**Lattice parameter a and density of crystals with the rock-salt structure**

Calculations with PBEsol in VASP give the lattice parameter a and density for the 10 crystals with the rock-salt structure in the table below. The mean atomic mass is not a result of the calculations. It follows directly from the formula of each crystal.

```
crystal  a (Å)  density (g/cm³)  mean atomic mass (u)
WGe      5.101            12.84                   128
TaSn     5.577            11.48                   150
BBi      5.206            10.35                   110
TlS      5.729             8.35                   118
NbCu     5.059             8.03                    78
SrTe     6.615             4.94                   108
AlCu     4.989             4.84                    45
BN       3.483             3.90                    12
BP       4.281             3.54                    21
BeS      4.593             2.82                    21
```

In most of the table, the mean atomic mass grows with the lattice parameter a, so that a larger lattice parameter a tends to come with a higher mean atomic mass. One exception: SrTe has a larger lattice parameter a than WGe (6.615 Å against 5.101 Å), while its mean atomic mass is lower (108 u against 128 u). Splitting the table in two, we find a mean lattice parameter a of 4.323 Å for the 3 crystals that contain boron and of 5.380 Å for the rest. The lattice parameter a ranges from 3.483 Å for BN up to 6.615 Å for SrTe.